**Calculated mean nearest-neighbour distance and density for crystals that contain zirconium**

I used UPET 0.3.1 with PET-MAD-S 1.6 to calculate the mean nearest-neighbour distance and density of the 9 crystals that contain zirconium in this table. The mean atomic mass in the table is not a calculated result. It follows from the formula.

| crystal | structure | mean atomic mass (u) | mean nearest-neighbour distance (Å) | density (g/cm³) |
|---|---|---|---|---|
| ZrAlCu | Imma | 60.6 | 2.6891 | 6.3 |
| ZrTi2TaSi4 | Cmmm | 60.0 | 2.6218 | 6.3 |
| ZrTaSi4 | F222 | 64.1 | 2.5946 | 7.0 |
| ZrS2 | Pca2_1 | 51.8 | 2.5413 | 4.2 |
| Zr3NbC4 | R-3m | 51.8 | 2.3122 | 6.8 |
| ZrC | P6_3/mmc | 51.6 | 2.2503 | 5.5 |
| ZrNb5CN5 | P3m1 | 53.2 | 2.2077 | 8.0 |
| Zr3HfO8 | I-42m | 48.3 | 2.0662 | 7.1 |
| ZrSi2N4 | I-42d | 29.1 | 1.7862 | 4.6 |

ZrAlCu has the largest mean nearest-neighbour distance in the table, 2.6891 Å, and ZrSi2N4 has the smallest mean nearest-neighbour distance, 1.7862 Å. As a rule in this table, a larger mean nearest-neighbour distance goes together with a higher mean atomic mass. I note ZrS2 against ZrNb5CN5 as an exception: the mean nearest-neighbour distance is 2.5413 Å vs. 2.2077 Å, so the mean nearest-neighbour distance of ZrS2 is larger, while its mean atomic mass, 51.8 u, is lower than the 53.2 u I get for ZrNb5CN5.